This section collects minimum direct gap and ionisation energy for 15 films with (110) faces. The values are results of HSE06 calculations carried out with VASP 6.6.1. Structural relaxation had been done separately, with r2SCAN, prior to the calculations reported here.

| crystal | crystal structure | film | minimum direct gap (eV) | ionisation energy (eV) |
|---|---|---|---|---|
| NaH(110) | rock salt | 11.9 Å | 4.3 | 4.8 |
| AlN(110) | zinc blende | 12.4 Å | 4.3 | 6.5 |
| AlAs(110) | zinc blende | 4.0 Å | 3.0 | 6.2 |
| ScN(110) | zinc blende | 6.8 Å | 2.6 | 4.2 |
| Al7As5P2(110) | – | 14 Å, P at the surface | 2.1 | 5.8 |
| AlSb(110) | zinc blende | 10.9 Å | 1.8 | 5.3 |
| Ga2GeS(110) | I-42d | 7.9 Å | 1.8 | 5.3 |
| ZnO(110) | rock salt | 15.1 Å | 1.7 | 6.2 |
| GaSb(110) | zinc blende | 8.6 Å | 1.7 | 4.9 |
| SrCaPCl(110) | P4/mmm | 9.1 Å | 1.6 | 3.8 |
| InAs(110) | zinc blende | 6.5 Å | 1.5 | 5.3 |
| CdPb4Te5(110) | I4/m | 14.2 Å | 1.4 | 4.9 |
| InSb(110) | zinc blende | 9.2 Å | 1.4 | 4.9 |
| AuO(110) | P2_1/c | 7.8 Å | 0.9 | 7.1 |
| TlCuSe2(110) | I-42d | 8.3 Å | 0.7 | 5.4 |

The mean minimum direct gap is 1.8 eV for the crystals outside the group of 4 that contain aluminium, and 2.8 eV within that group. No clear connection between the ionisation energy and the minimum direct gap can be seen in these data.